## Density and volume per atom of crystals of space group P6_3/mmc that contain phosphorus

For 11 crystals of space group P6_3/mmc that contain phosphorus the calculated density and volume per atom are given below. The calculations used PBE and were run in VASP. Unlike the other columns, the mean atomic mass is taken from the formula rather than calculated.

```
crystal  mean atomic mass (u)  density (g/cm³)  volume per atom (Å³)
Pt2SnP                 134.96             12.2                  18.4
As3P                    63.93              5.9                  18.1
SnP2                    60.22              3.9                  25.4
Ga2P                    56.81              5.3                  17.7
CdP3                    51.33              3.0                  28.2
ZrP2                    51.06              5.1                  16.8
SrMgP                   47.63              3.1                  25.7
GaP2                    43.89              4.0                  18.1
LiPS3                   26.82              2.3                  19.2
P3C                     26.23              1.7                  25.9
CaLi3P                  18.37              1.5                  20.7
```

The largest volume per atom in the table belongs to CdP3 (28.2 Å³), the smallest to ZrP2 (16.8 Å³). On the whole, the density falls as the volume per atom rises: where the volume per atom is larger, the density is mostly lower. Compare Pt2SnP and ZrP2: volume per atom 18.4 Å³ and 16.8 Å³, density 12.2 g/cm³ and 5.1 g/cm³. Here the crystal with the larger volume per atom has the higher density, against the trend. Pt2SnP has the larger volume per atom, yet it is denser than ZrP2. The mean atomic mass settles this: 134.96 u for Pt2SnP against 51.06 u for ZrP2. Because density is mass per atom over volume per atom, the heavier atoms are the whole reason. CdP3 and CaLi3P form another exception: CdP3 has the larger volume per atom (28.2 Å³ against 20.7 Å³), yet its density, 3.0 g/cm³, is higher than the 1.5 g/cm³ of CaLi3P. The higher density of CdP3 compared with CaLi3P is explained by atomic mass alone. Its atoms weigh 51.33 u on average, against 18.37 u for CaLi3P, and this outweighs its larger volume per atom, because density is mean atomic mass over volume per atom. The volume per atom hardly separates Pt2SnP (18.4 Å³) from As3P (18.1 Å³), while the density does: 12.2 g/cm³ compared with 5.9 g/cm³.